# Band gap and formation energy for a set of crystals that contain tellurium

The table lists the band gap and formation energy of 9 crystals that contain tellurium. All values were calculated with LDA in SIESTA 5.4.2.

```
crystal,band gap (eV),formation energy (eV/atom)
AlTe (R-3m),0.7,-0.336
WMoTeSe3 (P3m1),0.6,-0.472
GaTe (I4/mcm),0.0,-0.213
NbWTe4 (Cm),0.0,-0.213
Pb4Bi2Te2S5 (R-3m),0.1,-0.610
LiAlTe2 (I-42d),2.2,-0.690
Y2Ni2SiTe (R3m),0.4,-0.827
Mg2Cd2TeSeS2 (Amm2),1.1,-0.898
AuSn2SbTe5 (P3m1),0.0,-0.122
```

Most crystals with a larger band gap have a lower formation energy. The rule is not strict. AlTe does not fit the pattern when set beside Pb4Bi2Te2S5. Its band gap is larger (0.7 eV against 0.1 eV). Its formation energy is higher (−0.336 eV/atom against −0.610 eV/atom).

A calculated crystal is not necessarily one that can be made. These calculations do not decide this. Some of the crystals here are known only on paper.